### A table of maximum atomic spin moment and volume per atom for crystals that contain chromium

We calculated the maximum atomic spin moment and volume per atom of 10 crystals that contain chromium with PBE+U in VASP and list the results below.

```
crystal	max. spin moment of an atom (μB)	volume per atom (Å³)
BaCr7O12 (Im-3)	3.05	10.8
LiV4Cr3O12 (P1)	3.04	10.5
V2CrTl3O6 (C2/m)	2.98	15.6
Na2CrCoO4 (C2/c)	2.92	10.2
LiCrF4 (C2/c)	2.92	12.9
Ba2SrCr2O6 (I4/mmm)	2.92	15.2
Li2CrF5 (C2/c)	2.91	10.9
MgCrAgF6 (P321)	2.91	12.8
Sr3LaCr2O8 (Amm2)	2.87	13.5
Na2HfCr3O8 (R-3m)	2.81	12.1
```

Across the table, the volume per atom varies without evident dependence on the maximum atomic spin moment. Among these crystals, the maximum atomic spin moment is largest for BaCr7O12 (3.05 μB) and smallest for Na2HfCr3O8 (2.81 μB).